# A survey of crystals of space group Pmm2 that contain oxygen by calculated mean nearest-neighbour distance, minimum optical phonon frequency and maximum zone-centre phonon frequency without LO shift

Listed below are 8 crystals of space group Pmm2 that contain oxygen, each with its mean nearest-neighbour distance, minimum optical phonon frequency and maximum zone-centre phonon frequency without LO shift as calculated with CHGNet 0.3.0 in the chgnet package.

```
crystal    mean nearest-neighbour distance (Å)  min. optical phonon at Γ (cm⁻¹)  max. phonon at Γ, no LO shift (cm⁻¹)
Hf11VO24                                  2.02                            -46.5                                 730.0
HfV3O8                                    1.88                           -266.8                                 627.6
WSnO5                                     1.91                           -143.5                                 800.0
HfNb3O8                                   2.04                            -57.9                                 596.7
MoTe3O12                                  1.90                           -130.8                                 879.1
Zr2HfNbO8                                 2.07                            -76.6                                 577.2
W3MoO12                                   1.87                            -86.1                                1022.6
Li2TiWO6                                  1.86                             59.6                                 814.5
```

- Between Li2TiWO6 and Zr2HfNbO8 lies the full spread in mean nearest-neighbour distance, from 1.86 Å to 2.07 Å.
- Crystals with a larger mean nearest-neighbour distance mostly have a lower maximum zone-centre phonon frequency without LO shift.
- For WSnO5, the mean nearest-neighbour distance of 1.91 Å exceeds the 1.88 Å of HfV3O8, yet its maximum zone-centre phonon frequency without LO shift is higher, 800.0 cm⁻¹ against 627.6 cm⁻¹, contrary to the trend.

Where the table lists a negative phonon frequency, the frequency is in fact imaginary, which shows that the structure cannot be stable in this form.